Values of change in volume per atom and maximum atomic spin moment for 11 point defects in crystals that contain hafnium follow. They were calculated with r2SCAN in VASP.

| crystal | crystal structure | defect | change in volume (%) | max. spin moment of an atom (μB) |
|---|---|---|---|---|
| HfO2 | Pca2_1 | 25% Y | 5.69 | 0.248 |
| BaHfN2 | P4/nmm | Si-doped, cell of 32 atoms | 4.31 | 0.208 |
| Zr2HfTiO8 | I-4 | 25% Lu | 2.01 | 0.169 |
| HfSn3O8 | P2/m | 12.5% N | 1.99 | 0.622 |
| HfSiO4 | I4_1/amd | C-doped, cell of 36 atoms | 1.32 | 0.781 |
| BaHf2PbO6 | Pmm2 | 4.17% N | 0.65 | 0.512 |
| HfWO5 | Cc | Nb-doped, cell of 28 atoms | 0.19 | 0.601 |
| ZrHf3O8 | P-4m2 | 16.7% Ta | -0.11 | 0.712 |
| ZrHf2SnO8 | Pmmm | Nb-doped, cell of 24 atoms | -0.31 | 0.712 |
| Hf2SiGeO8 | I-4 | Ta-doped, cell of 24 atoms | -0.65 | 0.758 |
| SrHfO3 | I4/mcm | Sc-doped, cell of 30 atoms | -1.77 | 0.777 |

Of all entries, C-doped HfSiO4 has the largest maximum atomic spin moment and Zr2HfTiO8 with 25% Lu the smallest maximum atomic spin moment, at 0.781 μB and 0.169 μB. As the change in volume per atom rises, the maximum atomic spin moment mostly falls.

The trend does not hold for C-doped HfSiO4 and Nb-doped ZrHf2SnO8. C-doped HfSiO4 has the larger change in volume per atom, 1.32 % against -0.31 %, but its maximum atomic spin moment is larger, 0.781 μB against 0.712 μB. Likewise, HfO2 with 25% Y has a larger change in volume per atom than Zr2HfTiO8 with 25% Lu (5.69 % against 2.01 %), and its maximum atomic spin moment (0.248 μB) is nonetheless larger than that of Zr2HfTiO8 with 25% Lu (0.169 μB). Although Zr2HfTiO8 with 25% Lu and HfSn3O8 with 12.5% N have almost equal change in volume per atom (2.01 %, 1.99 %), the maximum atomic spin moment is 0.169 μB for Zr2HfTiO8 with 25% Lu and 0.622 μB for HfSn3O8 with 12.5% N.